Computed ionisation energy and electron affinity across films that contain chlorine

I run vdW-DF-cx calculations in SIESTA 5.4.2 for 6 films that contain chlorine, and the table shows the resulting ionisation energy and electron affinity.

| crystal | crystal structure | film | ionisation energy (eV) | electron affinity (eV) |
|---|---|---|---|---|
| LiCl(11-20) | wurtzite | 7.9 Å | 7.495 | 1.5 |
| LiAgCl2(11-20) | R3m | 8.0 Å | 6.768 | 3.8 |
| NaCl(001) | rock salt | 8.4 Å | 6.444 | 1.1 |
| Cu2Ag3Cl5(110) | – | 10 Å, Cu at the surface | 5.640 | 4.9 |
| Ag3Au2Cl5(110) | – | 10 Å, Au at the surface | 5.631 | 5.6 |
| AgCl(110) | – | 10 Å, Ag at the surface | 5.368 | 4.4 |

On the whole, the ionisation energy falls as the electron affinity rises: where the electron affinity is larger, the ionisation energy tends to be lower. LiCl(11-20) and NaCl(001) go against this: LiCl(11-20) has the larger electron affinity (1.5 eV against 1.1 eV), yet its ionisation energy is higher, 7.495 eV against 6.444 eV. The ionisation energy is highest for LiCl(11-20), at 7.495 eV, and lowest for AgCl(110), at 5.368 eV.